# Computed elastic constant C12, transverse speed of sound, elastic constant C13 and maximum zone-centre phonon frequency without LO shift for a set of crystals that contain aluminium

In what follows, 18 crystals that contain aluminium are compared by their elastic constant C12, transverse speed of sound, elastic constant C13 and maximum zone-centre phonon frequency without LO shift, all calculated with PET-OMat-S in UPET 0.3.1.

```json
[
  {"crystal": "HfNbAlN3", "structure": "P3m1", "C12 (GPa)": 173, "transverse speed of sound (km/s)": 3.8, "C13 (GPa)": 166.6, "max. phonon at Γ, no LO shift (cm⁻¹)": 652},
  {"crystal": "AlCuPt2", "structure": "I4/mmm", "C12 (GPa)": 157, "transverse speed of sound (km/s)": 2.3, "C13 (GPa)": 160.7, "max. phonon at Γ, no LO shift (cm⁻¹)": 270},
  {"crystal": "TiAlCN", "structure": "P4/mmm", "C12 (GPa)": 123, "transverse speed of sound (km/s)": 5.8, "C13 (GPa)": 159.8, "max. phonon at Γ, no LO shift (cm⁻¹)": 595},
  {"crystal": "ScAl2GaN4", "structure": "P-42m", "C12 (GPa)": 128, "transverse speed of sound (km/s)": 4.5, "C13 (GPa)": 133.2, "max. phonon at Γ, no LO shift (cm⁻¹)": 685},
  {"crystal": "Ta2AlCu", "structure": "P4/mmm", "C12 (GPa)": 91, "transverse speed of sound (km/s)": 2.3, "C13 (GPa)": 128.8, "max. phonon at Γ, no LO shift (cm⁻¹)": 317},
  {"crystal": "Ti3Al2Mo3", "structure": "R32", "C12 (GPa)": 106, "transverse speed of sound (km/s)": 3.1, "C13 (GPa)": 113.6, "max. phonon at Γ, no LO shift (cm⁻¹)": 311},
  {"crystal": "AlCuIr", "structure": "P3m1", "C12 (GPa)": 116, "transverse speed of sound (km/s)": 2.4, "C13 (GPa)": 112.3, "max. phonon at Γ, no LO shift (cm⁻¹)": 350},
  {"crystal": "YAlN2", "structure": "R-3m", "C12 (GPa)": 128, "transverse speed of sound (km/s)": 3.9, "C13 (GPa)": 82.8, "max. phonon at Γ, no LO shift (cm⁻¹)": 607},
  {"crystal": "Al2Co2Cu3", "structure": "R3m", "C12 (GPa)": 108, "transverse speed of sound (km/s)": 2.7, "C13 (GPa)": 82.2, "max. phonon at Γ, no LO shift (cm⁻¹)": 324},
  {"crystal": "Al4CoCu3", "structure": "P3m1", "C12 (GPa)": 92, "transverse speed of sound (km/s)": 2.6, "C13 (GPa)": 75.5, "max. phonon at Γ, no LO shift (cm⁻¹)": 323},
  {"crystal": "YAlN2", "structure": "P-3m1", "C12 (GPa)": 129, "transverse speed of sound (km/s)": 4.3, "C13 (GPa)": 72.8, "max. phonon at Γ, no LO shift (cm⁻¹)": 655},
  {"crystal": "ZrAl2Cu", "structure": "P4/nmm", "C12 (GPa)": 80, "transverse speed of sound (km/s)": 3.2, "C13 (GPa)": 70.2, "max. phonon at Γ, no LO shift (cm⁻¹)": 320},
  {"crystal": "AlInP2", "structure": "R3m", "C12 (GPa)": 45, "transverse speed of sound (km/s)": 3.2, "C13 (GPa)": 37.9, "max. phonon at Γ, no LO shift (cm⁻¹)": 409},
  {"crystal": "AlTlSeS", "structure": "P4/mmm", "C12 (GPa)": 46, "transverse speed of sound (km/s)": 1.6, "C13 (GPa)": 36.5, "max. phonon at Γ, no LO shift (cm⁻¹)": 191},
  {"crystal": "Al5As3P2", "structure": "R3m", "C12 (GPa)": 45, "transverse speed of sound (km/s)": 3.7, "C13 (GPa)": 36.2, "max. phonon at Γ, no LO shift (cm⁻¹)": 439},
  {"crystal": "GaAlSb2", "structure": "P-4m2", "C12 (GPa)": 18, "transverse speed of sound (km/s)": 2.5, "C13 (GPa)": 34.2, "max. phonon at Γ, no LO shift (cm⁻¹)": 319},
  {"crystal": "Al4CoAs4Se", "structure": "R3m", "C12 (GPa)": 44, "transverse speed of sound (km/s)": 2.8, "C13 (GPa)": 31.1, "max. phonon at Γ, no LO shift (cm⁻¹)": 363},
  {"crystal": "Al4In4Sb5As3", "structure": "P3m1", "C12 (GPa)": 33, "transverse speed of sound (km/s)": 2.2, "C13 (GPa)": 26.2, "max. phonon at Γ, no LO shift (cm⁻¹)": 335}
]
```

Between Al4In4Sb5As3 and HfNbAlN3 lies the full spread in elastic constant C13, from 26.2 GPa to 166.6 GPa. Crystals with a higher elastic constant C13 mostly have a higher elastic constant C12 as well. An exception appears with Ta2AlCu and YAlN2 (P-3m1). Although Ta2AlCu has the higher elastic constant C13 (128.8 GPa against 72.8 GPa), its elastic constant C12 of 91 GPa is lower than the 129 GPa of YAlN2 (P-3m1).